Below are the calculated mean nearest-neighbour distance and in-plane Young's modulus of 10 single layers. All values were obtained with PET-OMat-S in UPET.

```
crystal   mean nearest-neighbour distance (Å)  in-plane Young's modulus (N/m)
PbBr2                                  3.0814                           14.28
SnPbBr4                                3.0419                           14.48
GeSn2Te6                               2.8818                           16.97
YTeI                                   3.0625                           26.52
MnPTe3                                 2.5292                           34.95
HfTeSe                                 2.7521                           44.03
Bi2Se3                                 2.9248                           49.96
TaFeSe4                                2.4678                           62.55
Si                                     2.2472                           66.29
HfTiS4                                 2.4674                           75.27
```

At 3.0814 Å, the mean nearest-neighbour distance of PbBr2 is the largest in the set. That of Si, 2.2472 Å, is the smallest. As a rule, though with exceptions, the crystals with a larger mean nearest-neighbour distance have a lower in-plane Young's modulus. The tendency does not hold for Bi2Se3 and MnPTe3. The mean nearest-neighbour distance of Bi2Se3 is larger, 2.9248 Å against 2.5292 Å, but its in-plane Young's modulus, 49.96 N/m, is higher than that of MnPTe3, 34.95 N/m.